What follows are 9 point defects in crystals that contain chromium with their defect formation energy and maximum atomic spin moment. Every value comes from our own PBEsol calculations in GPAW.

| crystal | crystal structure | defect | defect formation energy (eV) | max. spin moment of an atom (μB) |
|---|---|---|---|---|
| CaCrF4 | I4/mcm | F vacancy, cell of 23 atoms | 5.7 | 3.73 |
| ZnCr2O4 | spinel | Cr vacancy, cell of 27 atoms | 3.1 | 2.64 |
| CrCuS2 | R3m | Cr-on-Cu antisite, cell of 28 atoms | 0.7 | 2.86 |
| Ti2CrN3 | P-3m1 | N vacancy (next to 3 Cr and 3 Ti), cell of 23 atoms | 1.8 | 2.04 |
| CrB2 | P6/mmm | Cr vacancy, cell of 23 atoms | 0.0 | 0.76 |
| VCr2O4 | spinel | O vacancy, cell of 27 atoms | 5.0 | 2.86 |
| CrF3 | R-3c | F vacancy, cell of 31 atoms | 1.2 | 3.02 |
| Cr2CdSe4 | spinel | Cd-on-Cr antisite, cell of 28 atoms | 1.0 | 2.76 |
| MnCr2S4 | spinel | Cr-on-Mn antisite, cell of 28 atoms | 0.6 | 3.78 |

Of all the entries, the Cr-on-Mn antisite in MnCr2S4 has the largest maximum atomic spin moment, at 3.78 μB, and the Cr vacancy in CrB2 has the smallest, at 0.76 μB. Plotting the maximum atomic spin moment against the defect formation energy for this set gives no clear pattern.

The defects are neutral, and their energies are for atoms exchanged with the pure elements.